The table below collects the density of states near the Fermi level and work function of 16 films that contain arsenic, all of them calculated with PBEsol in VASP.

```
crystal             crystal structure                     film  DOS within 0.2 eV of the Fermi level (states/eV per atom)  work function (eV)
ScAs(001)                           –  14 Å, Sc at the surface                                                       0.14               4.361
Lu2Sc3As5(001)                      –  14 Å, Lu at the surface                                                       0.14               4.161
Y2Sc3As5(001)                       –   14 Å, Y at the surface                                                       0.14               3.980
ZrCuSiAs(100)                  P4/nmm                    9.1 Å                                                       0.40               4.559
Al3InAs4(100)                  I4/mmm                   13.4 Å                                                       0.52               4.577
NiAs(10-10)                 NiAs type                   15.6 Å                                                       0.58               4.920
Os3Sb4As2(100)                      –   9 Å, As at the surface                                                       0.59               4.905
SrNi2As2(101)                  I4/mmm                    7.6 Å                                                       0.59               4.436
Ta3Mo9As4N8(10-10)                  –   7 Å, As at the surface                                                       0.63               5.076
LaNi2As2(100)                  P4/nmm                    8.4 Å                                                       0.67               4.042
Ni2AsP(010)                      C2/m                    5.2 Å                                                       0.68               4.957
BaCo2As2(101)                  I4/mmm                   11.1 Å                                                       0.83               4.082
Cu2As(100)                     P4/nmm                    3.8 Å                                                       0.86               4.980
Ba2NiPdAs2(11-20)                   –   9 Å, Ni at the surface                                                       0.95               3.176
KCo2SbAs(100)                    I4mm                    5.7 Å                                                       1.08               3.439
Ce2AsN(11-20)                       –   8 Å, Ce at the surface                                                       2.96               2.789
```

Among the 3 crystals that contain scandium, the density of states near the Fermi level is 0.14 states/eV per atom on average, while the remaining crystals give a mean of 0.87 states/eV per atom. In this table the work function does not follow the density of states near the Fermi level in any evident manner.